Calculated mean nearest-neighbour distance and Fermi velocity of crystals of two elements

Values of mean nearest-neighbour distance and Fermi velocity for 15 crystals of two elements are given below. They were calculated with the unnamed plane-wave code at the PBEsol level.

\begin{tabular}{lrrr}
\hline
crystal & structure & mean nearest-neighbour distance (Å) & mean Fermi velocity (×10⁵ m/s) \\
\hline
TlBi & R-3m & 3.4530 & 9.68 \\
AlIn & R-3m & 3.0534 & 13.43 \\
BaSi & Cmcm & 2.9100 & 3.31 \\
MgTi & P4/mmm & 2.8849 & 3.06 \\
Ag2Au & R-3m & 2.8548 & 12.79 \\
NbW3 & P4/mmm & 2.7528 & 7.89 \\
TaPt2 & I4/mmm & 2.7329 & 5.14 \\
Nb3Cu & Cmmm & 2.6876 & 4.33 \\
SiGe & I-4m2 & 2.5594 & 13.20 \\
Cu2Ag & Immm & 2.5591 & 10.59 \\
CrNi3 & R-3m & 2.4550 & 2.49 \\
Cu2W & P6/mmm & 2.4492 & 2.73 \\
Ge2O & CdI2 type & 2.2897 & 9.74 \\
NiSi & P6\_3/mmc & 2.2302 & 6.94 \\
VO & rock salt & 2.0630 & 4.56 \\
\hline
\end{tabular}

The Fermi velocity ranges from 2.49 ×10⁵ m/s for CrNi3 to 13.43 ×10⁵ m/s for AlIn. Knowing the mean nearest-neighbour distance of a crystal here says little about its Fermi velocity.